### Calculated defect formation energy, maximum shift of a host atom and outward shift of the neighbours of point defects in crystals that contain scandium

Below are 10 point defects in crystals that contain scandium with their defect formation energy, maximum shift of a host atom and outward shift of the neighbours, calculated with MACE-MPA-0 using MACE 0.3.16.

```json
[
  {"crystal": "ScZnInO4", "crystal structure": "R3m", "defect": "Zn-on-Sc antisite, cell of 28 atoms", "defect formation energy (eV)": 5.296, "max. shift of a host atom (Å)": 0.057, "mean outward shift of neighbours (Å)": 0.024},
  {"crystal": "YSc2InN4", "crystal structure": "I-4m2", "defect": "Y-on-Sc antisite (site 2 of 2), +2.25% biaxial strain in the (001) plane, cell of 32 atoms", "defect formation energy (eV)": 0.452, "max. shift of a host atom (Å)": 0.081, "mean outward shift of neighbours (Å)": 0.065},
  {"crystal": "Ba2ScTaO6", "crystal structure": "Pmm2", "defect": "O vacancy (site 4 of 5), cell of 29 atoms", "defect formation energy (eV)": 6.353, "max. shift of a host atom (Å)": 0.158, "mean outward shift of neighbours (Å)": 0.116},
  {"crystal": "Sc3AlN", "crystal structure": "Pm-3m", "defect": "Al-on-N antisite, cell of 40 atoms", "defect formation energy (eV)": 9.328, "max. shift of a host atom (Å)": 0.179, "mean outward shift of neighbours (Å)": 0.179},
  {"crystal": "Sc3AlN4", "crystal structure": "C2/m", "defect": "N vacancy (next to 1 Al and 5 Sc), cell of 31 atoms", "defect formation energy (eV)": 3.386, "max. shift of a host atom (Å)": 0.181, "mean outward shift of neighbours (Å)": 0.105},
  {"crystal": "CuScO2", "crystal structure": "R-3m", "defect": "O vacancy, cell of 27 atoms", "defect formation energy (eV)": 5.151, "max. shift of a host atom (Å)": 0.200, "mean outward shift of neighbours (Å)": -0.200},
  {"crystal": "ScGeBiTe4", "crystal structure": "–", "defect": "Ge-on-Te antisite (next to 3 Bi and 3 Ge), sheet, cell of 28 atoms", "defect formation energy (eV)": 1.273, "max. shift of a host atom (Å)": 0.275, "mean outward shift of neighbours (Å)": -0.212},
  {"crystal": "ScHfTaO6", "crystal structure": "P4_2nm", "defect": "Hf vacancy, cell of 35 atoms", "defect formation energy (eV)": 16.134, "max. shift of a host atom (Å)": 0.478, "mean outward shift of neighbours (Å)": 0.203},
  {"crystal": "Sc3Ga8Au3", "crystal structure": "Immm", "defect": "Au vacancy (10-fold site), cell of 27 atoms", "defect formation energy (eV)": 0.530, "max. shift of a host atom (Å)": 0.484, "mean outward shift of neighbours (Å)": -0.154},
  {"crystal": "ScBiSO2", "crystal structure": "P-6m2", "defect": "Sc vacancy, cell of 29 atoms", "defect formation energy (eV)": 8.434, "max. shift of a host atom (Å)": 0.544, "mean outward shift of neighbours (Å)": 0.413}
]
```

- The Hf vacancy in ScHfTaO6 has the highest defect formation energy in the table, at 16.134 eV. The Y-on-Sc antisite in YSc2InN4 has the lowest defect formation energy, at 0.452 eV.
- There is a clear tendency here. Where the defect formation energy is higher, the outward shift of the neighbours is usually larger too.
- The tendency does not hold for the O vacancy in CuScO2 and the Y-on-Sc antisite in YSc2InN4. With 5.151 eV, the O vacancy in CuScO2 has a higher defect formation energy than the Y-on-Sc antisite in YSc2InN4 (0.452 eV), while its outward shift of the neighbours, -0.200 Å, is smaller than that of the Y-on-Sc antisite in YSc2InN4 (0.065 Å).
- Here is a further case. The N vacancy in Sc3AlN4 has a defect formation energy of 3.386 eV and an outward shift of the neighbours of 0.105 Å. The Zn-on-Sc antisite in ScZnInO4 has a higher defect formation energy of 5.296 eV, yet its outward shift of the neighbours is smaller, at 0.024 Å.